Here are 7 films that contain magnesium with their band gap and electron affinity. The values were calculated with PBEsol+D3, using SIESTA. Before these calculations, the structures were relaxed with PBE, which is a different method from the one used for the values here.

```
crystal            crystal structure    film  band gap (eV)  electron affinity (eV)
MgZn4SeS4(11-20)                 R3m   5.9 Å           2.91                    3.13
MgZn3Se2S2(11-20)               P3m1   8.0 Å           2.56                    3.37
MgZnO2(11-20)                   P3m1   9.9 Å           2.07                    3.47
MgCd2SeS2(11-20)                P3m1   4.2 Å           2.64                    3.49
MgCd4Se5(11-20)                  R3m   4.4 Å           2.29                    3.59
Mg2ZnCdO4(11-20)                P3m1   5.1 Å           1.58                    3.66
Mg2SnO4(100)                    Pbam  13.0 Å           1.60                    4.81
```

- Of the crystals in the table, MgZn4SeS4(11-20) has the largest band gap (2.91 eV) and Mg2ZnCdO4(11-20) the smallest band gap (1.58 eV).
- The electron affinity and the band gap mostly move in opposite directions here, with a larger electron affinity usually meaning a smaller band gap.
- An example that does not fit is MgCd2SeS2(11-20), whose electron affinity of 3.49 eV is larger than the 3.37 eV of MgZn3Se2S2(11-20), while its band gap, at 2.64 eV, is larger than the 2.56 eV of MgZn3Se2S2(11-20).
- The 4 crystals that contain selenium have a mean band gap of 2.60 eV, the others one of 1.75 eV.